### Results for crystals of three elements: maximum zone-centre phonon frequency without LO shift and band gap

Using the unnamed code with r2SCAN, we computed the maximum zone-centre phonon frequency without LO shift and band gap of 14 crystals of three elements. The table gives the values. We did not compute the mean atomic mass. It was obtained from the chemical formula.

```
crystal    structure  mean atomic mass (u)  max. phonon at Γ, no LO shift (cm⁻¹)  band gap (eV)
Hg3Te2Se        Imm2                 156.0                                160.40           0.00
Hg2SeS         I-42d                 128.1                                258.83           0.00
NaLuSe2         R-3m                  89.0                                189.74           2.30
Lu3ScS4        Pm-3m                  87.3                                311.53           0.00
Sn2SeS        P4/mmm                  87.1                                 94.28           0.00
SrSi2Sn2       P-3m1                  76.2                                281.68           0.00
Si3Ge9Sn4       P3m1                  75.8                                384.58           0.00
LaLuO3          R-3c                  72.4                                662.81           4.35
TaGeC2           R3m                  69.4                                635.32           0.00
AgGaS2           R3m                  60.4                                370.64           1.09
RbBiF6           R-3                  51.1                                552.82           3.87
Ni3TeO6           R3                  40.0                                651.86           1.45
YSc2N3        I4/mmm                  36.8                                604.24           0.38
GaAlN2         P-6m2                  31.2                                684.60           2.42
```

The maximum zone-centre phonon frequency without LO shift ranged from 94.28 cm⁻¹ for Sn2SeS to 684.60 cm⁻¹ for GaAlN2. The mean atomic mass and the maximum zone-centre phonon frequency without LO shift mostly moved in opposite directions: where the mean atomic mass was higher, the maximum zone-centre phonon frequency without LO shift was usually lower. The trend did not hold for Hg2SeS and Sn2SeS: Hg2SeS had the higher mean atomic mass (128.1 u, against 87.1 u for Sn2SeS), but its maximum zone-centre phonon frequency without LO shift, 258.83 cm⁻¹, was higher than that of Sn2SeS, 94.28 cm⁻¹.